This table contains calculated values of the density of states near the Fermi level and lattice parameter b for 6 crystals of space group P2_1/m that contain silicon. The calculations were made with WC in SIESTA 5.4.2. The mean atomic mass column follows directly from the formula, not from the calculations.

| crystal | DOS within 0.2 eV of the Fermi level (states/eV per atom) | mean atomic mass (u) | b (Å) |
|---|---|---|---|
| ZrTaSi2 | 0.461 | 82.1 | 3.77 |
| ZrHfSi2 | 0.245 | 81.5 | 3.77 |
| TiPtSi2 | 0.325 | 74.8 | 3.72 |
| TiPdSi2 | 0.339 | 52.6 | 3.52 |
| ZrVSi2 | 0.633 | 49.6 | 3.69 |
| ZrTiSi2 | 0.298 | 48.8 | 3.70 |

The mean atomic mass mostly increases along with the lattice parameter b. This does not hold for ZrTiSi2 and TiPdSi2. The lattice parameter b of ZrTiSi2 is larger, 3.70 Å against 3.52 Å, while its mean atomic mass is lower, 48.8 u against 52.6 u. A mean lattice parameter b of 3.65 Å is found for the 3 crystals that contain titanium, compared with 3.74 Å for the rest.